We report the volume per atom and formation energy of 12 crystals of space group P6/mmm, calculated at the PBEsol level with Quantum ESPRESSO 7.5.

| crystal | volume per atom (Å³) | formation energy (eV/atom) |
|---|---|---|
| Zn2Cd | 16.90 | 0.12 |
| Hf4Tl3 | 21.69 | 0.09 |
| CaCd9Co2 | 19.72 | 0.08 |
| LiHgC12 | 12.06 | -0.01 |
| RbC8 | 13.17 | -0.07 |
| YAg3Si2 | 18.16 | -0.15 |
| LiZn2 | 14.16 | -0.16 |
| Li2Pt | 13.08 | -0.49 |
| BaTiIr6Si4 | 16.20 | -0.52 |
| TiCo6Si6 | 11.38 | -0.64 |
| HfCo6Si6 | 11.62 | -0.65 |
| ZrCo6Si6 | 11.68 | -0.67 |

A larger volume per atom is, for the most part, accompanied by a higher formation energy. One exception is BaTiIr6Si4 relative to LiHgC12. The volume per atom is 16.20 Å³ for BaTiIr6Si4 and 12.06 Å³ for LiHgC12, but the formation energy of BaTiIr6Si4, -0.52 eV/atom, is lower than the -0.01 eV/atom of LiHgC12.